## Lattice parameter a, density, effective electron mass and band gap of crystals with the cubic perovskite structure that contain fluorine

For 9 crystals with the cubic perovskite structure that contain fluorine we compute the lattice parameter a, density, effective electron mass and band gap with r2SCAN, using GPAW, and collect the results in the table below.

\begin{tabular}{lrrrr}
\hline
crystal & a (Å) & density (g/cm³) & electron mass (mₑ) & band gap (eV) \\
\hline
CsHgF3 & 4.605 & 6.64 & 0.36 & 1.41 \\
MnTlF3 & 4.251 & 6.84 & 0.48 & 2.48 \\
LiCdF3 & 4.346 & 3.57 & 0.53 & 3.13 \\
CsCdF3 & 4.476 & 5.60 & 0.42 & 4.08 \\
KBaF3 & 4.648 & 3.86 & 0.65 & 5.31 \\
NaMgF3 & 3.890 & 2.94 & 0.56 & 7.06 \\
CsMgF3 & 4.200 & 4.80 & 0.44 & 7.97 \\
KMgF3 & 3.982 & 3.17 & 0.52 & 8.29 \\
RbMgF3 & 4.064 & 4.13 & 0.47 & 8.30 \\
\hline
\end{tabular}

On the whole, the effective electron mass falls as the density rises, although the trend admits exceptions. One exception concerns MnTlF3 and CsCdF3: MnTlF3 has the higher density, 6.84 g/cm³ compared with 5.60 g/cm³, but its effective electron mass, 0.48 mₑ, is larger than the 0.42 mₑ of CsCdF3. Likewise, KBaF3 reaches a higher density than KMgF3 (3.86 g/cm³ versus 3.17 g/cm³) and still has a larger effective electron mass, with 0.65 mₑ against 0.52 mₑ. In the series NaMgF3 2.94 g/cm³, KMgF3 3.17 g/cm³, RbMgF3 4.13 g/cm³, CsMgF3 4.80 g/cm³, one element descends its group and the density climbs with every substitution. The mean density is 5.68 g/cm³ among the 3 crystals that contain caesium and 4.08 g/cm³ among the others.